# Crystals with the Heusler structure, Fermi velocity, density of states near the Fermi level and formation energy

Calculated Fermi velocity, density of states near the Fermi level and formation energy for 8 crystals with the Heusler structure (PBEsol, ABINIT).

| crystal | mean Fermi velocity (×10⁵ m/s) | DOS within 0.2 eV of the Fermi level (states/eV per atom) | formation energy (eV/atom) |
|---|---|---|---|
| MgScCu2 | 5.11 | 0.66 | -0.2036 |
| Al2CoAg | 5.37 | 0.56 | -0.2080 |
| Al2CoAu | 5.15 | 0.60 | -0.3539 |
| Co2MoGe | 1.58 | 1.72 | 0.0542 |
| Al2NiPt | 7.99 | 0.39 | -0.8303 |
| Al2CoCu | 5.61 | 0.51 | -0.3876 |
| TiAlNi2 | 3.08 | 0.85 | -0.6428 |
| Ti2AlMo | 3.17 | 0.70 | -0.3147 |

Listing by density of states near the Fermi level and listing by Fermi velocity give the same sequence read in opposite directions. Replacing one element by the next one down its group raises the density of states near the Fermi level each time: Al2CoCu 0.51 states/eV per atom, Al2CoAg 0.56 states/eV per atom, Al2CoAu 0.60 states/eV per atom. Co2MoGe has the highest density of states near the Fermi level, at 1.72 states/eV per atom. Al2NiPt has the lowest, at 0.39 states/eV per atom.